Gap between filled and empty levels, defect formation energy and outward shift of the neighbours calculated for tellurium vacancies in crystals that contain tellurium

For 11 tellurium vacancies in crystals that contain tellurium, the gap between filled and empty levels, defect formation energy and outward shift of the neighbours were calculated with LDA, using CP2K. The results are given in the table below.

| crystal | crystal structure | defect | gap between filled and empty levels (eV) | defect formation energy (eV) | mean outward shift of neighbours (Å) |
|---|---|---|---|---|---|
| BiSb3Te6 | R3m | Te vacancy (site 4 of 6), cell of 29 atoms | 0.091 | 1.536 | -0.081 |
| GeSb2Te4 | R3m | Te vacancy (next to 3 Sb), cell of 27 atoms | 0.136 | 1.582 | -0.100 |
| Ge2TeS | Pm | Te vacancy, cell of 31 atoms | 0.109 | 1.657 | -0.156 |
| PbTe | rock salt | Te vacancy, cell of 31 atoms | 0.049 | 2.130 | -0.130 |
| AgInTe2 | P-4m2 | Te vacancy, cell of 31 atoms | 0.147 | 2.178 | 0.002 |
| GeTe | Cm | Te vacancy, −1.6% biaxial strain in the (10-10) plane, cell of 31 atoms | 0.171 | 2.258 | -0.136 |
| Ge2Sb2Te5 | P-3m1 | Te vacancy (next to 6 Ge), cell of 35 atoms | 0.000 | 2.425 | -0.064 |
| Cd5Te4Se | R3m | Te vacancy (site 3 of 4), cell of 29 atoms | 0.442 | 2.566 | -0.450 |
| ScGe2SbTe5 | P3m1 | Te vacancy (next to 6 Ge), cell of 35 atoms | 0.263 | 2.679 | -0.096 |
| MoTe2 | P6_3/mmc | Te vacancy, −2% biaxial strain in the (0001) plane, cell of 23 atoms | 0.206 | 2.789 | -0.099 |
| MoTeSe | Cm | Te vacancy (site 4 of 4), cell of 23 atoms | 0.000 | 2.832 | -0.051 |

At the upper end of the defect formation energy values is the Te vacancy in MoTeSe, with 2.832 eV. At the lower end is the Te vacancy in BiSb3Te6, with 1.536 eV. In this table, the gap between filled and empty levels and the defect formation energy show no clear relation to each other. Each defect is neutral, and the pure elements serve as the source and sink for the atoms exchanged.